Computed band gap, electron affinity and ionisation energy of selected films that contain aluminium

Each row of the table is one of 10 films that contain aluminium. The columns give the band gap, electron affinity and ionisation energy. All entries were obtained with HSE06@PBE in GPAW. Structures were not relaxed in this step. They had been relaxed beforehand with PBEsol.

```json
[
  {"crystal": "Al2O3(0001)", "crystal structure": "–", "film": "9 Å, Al at the surface", "band gap (eV)": 6.5, "electron affinity (eV)": 1.41, "ionisation energy (eV)": 7.939},
  {"crystal": "AlHO2(001)", "crystal structure": "Pa-3", "film": "9.5 Å", "band gap (eV)": 6.0, "electron affinity (eV)": 2.27, "ionisation energy (eV)": 8.275},
  {"crystal": "Li3Al3Br2F10(110)", "crystal structure": "–", "film": "9 Å, Br at the surface", "band gap (eV)": 5.9, "electron affinity (eV)": 2.39, "ionisation energy (eV)": 8.245},
  {"crystal": "TaAlO4(010)", "crystal structure": "C2/c", "film": "10.0 Å", "band gap (eV)": 5.1, "electron affinity (eV)": 3.10, "ionisation energy (eV)": 8.205},
  {"crystal": "AlGaIn3P5(010)", "crystal structure": "Cm", "film": "4.0 Å", "band gap (eV)": 2.5, "electron affinity (eV)": 3.43, "ionisation energy (eV)": 5.984},
  {"crystal": "AlAs(10-10)", "crystal structure": "wurtzite", "film": "17.4 Å", "band gap (eV)": 2.2, "electron affinity (eV)": 3.52, "ionisation energy (eV)": 5.729},
  {"crystal": "AlP(110)", "crystal structure": "zinc blende", "film": "11.6 Å", "band gap (eV)": 1.9, "electron affinity (eV)": 4.26, "ionisation energy (eV)": 6.210},
  {"crystal": "AlGa4InAs6(010)", "crystal structure": "Cm", "film": "12.2 Å", "band gap (eV)": 1.4, "electron affinity (eV)": 3.92, "ionisation energy (eV)": 5.356},
  {"crystal": "Al5In2N7(110)", "crystal structure": "–", "film": "11 Å, In at the surface", "band gap (eV)": 1.4, "electron affinity (eV)": 3.95, "ionisation energy (eV)": 5.345},
  {"crystal": "InAlN2(110)", "crystal structure": "P4/mmm", "film": "4.4 Å", "band gap (eV)": 1.1, "electron affinity (eV)": 3.36, "ionisation energy (eV)": 4.464}
]
```

The largest band gap in the table belongs to Al2O3(0001), with 6.5 eV. The smallest belongs to InAlN2(110), with 1.1 eV. The table shows a tendency. A larger band gap usually comes with a higher ionisation energy. Compare Al2O3(0001) with Li3Al3Br2F10(110). Al2O3(0001) has the larger band gap of the two, 6.5 eV against 5.9 eV. Its ionisation energy is still lower, 7.939 eV against 8.245 eV. This pair is an exception. Split the table into the 3 crystals that contain oxygen and the others. The mean band gap is 5.9 eV in the first group. It is 2.3 eV in the second.